For this exercise we calculated the minimum direct gaps of 9 crystals that contain oxygen with PBE+D3, using Quantum ESPRESSO, and collected the results in the table. The crystal structures had been relaxed with PBE before these calculations. No calculation is behind the mean atomic mass. The formula of each crystal determines it.

| crystal | mean atomic mass (u) | minimum direct gap (eV) |
|---|---|---|
| Lu2O3 (P-3m1) | 80 | 4.1 |
| SnSiO4 (I-4) | 35 | 3.4 |
| In2Si2O7 (C2/m) | 36 | 2.7 |
| Cd2As2O7 (C2/m) | 44 | 1.9 |
| MgZnO2 (P-4m2) | 30 | 1.9 |
| MgZnO2 (R3m) | 30 | 1.7 |
| KSbO2 (R-3m) | 48 | 1.5 |
| InCuO2 (R-3m) | 53 | 0.6 |
| Ag2CO3 (C2/m) | 46 | 0.5 |

We looked for a link between the minimum direct gap and the mean atomic mass in this table and found none that is clear. Of the crystals in the table, Lu2O3 has the largest minimum direct gap, 4.1 eV, and Ag2CO3 has the smallest, 0.5 eV.